The energy above the bulk and minimum direct gap of 8 sheets that contain bismuth were computed at the PBE+D3(BJ) level with VASP. The table below gives the results.

```
crystal,form,energy above the bulk (J/m²),minimum direct gap (eV)
Bi2Te3,3 layers,0.46,0.5
InBi4SbTe9,2 layers,0.46,0.5
Bi3SbTe6,3 layers,0.45,0.4
BiAsTeSe2,2 layers,0.44,0.6
Bi2Sb2Te5S,2 layers,0.41,0.5
BiTeCl,single layer,0.30,1.8
LiBiBr2Cl2,3 layers,0.25,2.9
LiBiCl4,single layer,0.18,3.2
```

Crystals with a higher energy above the bulk mostly had a smaller minimum direct gap. Bi2Te3 (energy above the bulk 0.46 J/m², minimum direct gap 0.5 eV) and Bi3SbTe6 (energy above the bulk 0.45 J/m², minimum direct gap 0.4 eV) did not fit: the crystal with the higher energy above the bulk had the larger minimum direct gap.